### Calculated volume per atom and maximum atomic spin moment of crystals that contain iron

Listed are 12 crystals that contain iron and their volume per atom and maximum atomic spin moment. The calculations used PBE and were carried out in VASP.

```
crystal       structure  volume per atom (Å³)  max. spin moment of an atom (μB)
Sc6Fe16Ge7        Fm-3m                 13.72                               1.4
CrFe2P12         P2_1/c                 14.94                               1.8
Mg2Fe2SnSb         Pnma                 19.01                               2.4
Fe2PdAs             I-4                 13.83                               2.6
Ca3Li10Fe2     P6_3/mmc                 21.89                               2.7
YFeCo3C          P6/mmm                 12.18                               2.7
Fe2NiAu3          Fd-3m                 14.94                               2.8
Cd3FeAg12          Pmm2                 18.08                               3.1
Fe2CoNiPt3Rh       Pmm2                 13.54                               3.1
Fe2Pd3Pt3          P4mm                 14.80                               3.3
FeAuPd6          P4/mmm                 15.30                               3.3
FeSb2O4        P4_2/mbc                 16.03                               3.6
```

At one end of the volume per atom column stands Ca3Li10Fe2 with 21.89 Å³. At the other end stands YFeCo3C with 12.18 Å³. The volume per atom and the maximum atomic spin moment show no clear relation in this table.